## Mean nearest-neighbour distance and surface energy calculated for films that contain hafnium

Here the mean nearest-neighbour distance and surface energy of 10 films that contain hafnium are shown. Each value was calculated in UPET 0.3.1, with PET-OMat-S as the method.

| crystal | crystal structure | film | mean nearest-neighbour distance (Å) | surface energy (J/m²) |
|---|---|---|---|---|
| ZrHf3N4(010) | C2/m | 8.0 Å | 2.162 | 2.2 |
| HfRu(110) | CsCl type | 13.6 Å | 2.753 | 2.2 |
| HfNb3N4(100) | Imm2 | 4.5 Å | 2.060 | 2.1 |
| Hf2Cu(100) | I4/mmm | 4.7 Å | 2.769 | 1.9 |
| ZrHf(11-20) | WC type | 7.9 Å | 3.066 | 1.8 |
| Hf4N3(100) | I4/mmm | 9.1 Å | 2.202 | 1.6 |
| ScHfCu2(110) | P4/mmm | 6.8 Å | 2.704 | 1.4 |
| HfTi5N6(100) | C2/m | 6.5 Å | 2.109 | 1.3 |
| HfSnO4(100) | Cmmm | 10.3 Å | 2.037 | 1.0 |
| ZrHfSe4(11-20) | R-3m | 7.4 Å | 2.646 | 0.2 |

From these values, no clear connection between mean nearest-neighbour distance and surface energy can be drawn. The mean nearest-neighbour distance of HfNb3N4(100) (2.060 Å) is close to that of HfSnO4(100) (2.037 Å). Their surface energy, however, differs clearly, with 2.1 J/m² for HfNb3N4(100) against 1.0 J/m² for HfSnO4(100).